We calculate the maximum shift of a host atom and outward shift of the neighbours of 9 point defects in crystals that contain hafnium. We use MACE-MPA-0 and run the calculations in MACE 0.3.16. The table below shows the results.

| crystal | crystal structure | defect | max. shift of a host atom (Å) | mean outward shift of neighbours (Å) |
|---|---|---|---|---|
| HfNb3N4 | P-6m2 | N vacancy (next to 6 Nb), cell of 31 atoms | 0.07 | −0.019 |
| ThHf2O6 | P-31m | O vacancy, cell of 26 atoms | 0.12 | 0.088 |
| Hf3MoC4 | R-3m | C vacancy (next to 3 Hf and 3 Mo), cell of 31 atoms | 0.14 | 0.094 |
| ZrHfNb2O8 | P422 | Hf-on-Nb antisite, cell of 24 atoms | 0.20 | 0.090 |
| Ba2SrHf3O9 | Cmmm | Ba vacancy, cell of 29 atoms | 0.21 | 0.117 |
| HfSiO4 | I-4m2 | Si-on-Hf antisite, +1% biaxial strain in the (001) plane, cell of 24 atoms | 0.27 | −0.271 |
| ZrHf2TiO8 | P-42m | Hf vacancy, cell of 23 atoms | 0.38 | 0.256 |
| HfTiO4 | P2_12_12 | Ti vacancy, cell of 23 atoms | 0.44 | 0.235 |
| HfGeSn2O8 | Cmm2 | O vacancy (site 1 of 4), cell of 23 atoms | 0.77 | −0.177 |

The O vacancy in HfGeSn2O8 has the largest maximum shift of a host atom in the table, at 0.77 Å. The N vacancy in HfNb3N4 has the smallest, at 0.07 Å. Compare the outward shift of the neighbours with the maximum shift of a host atom. No clear trend links them in this set.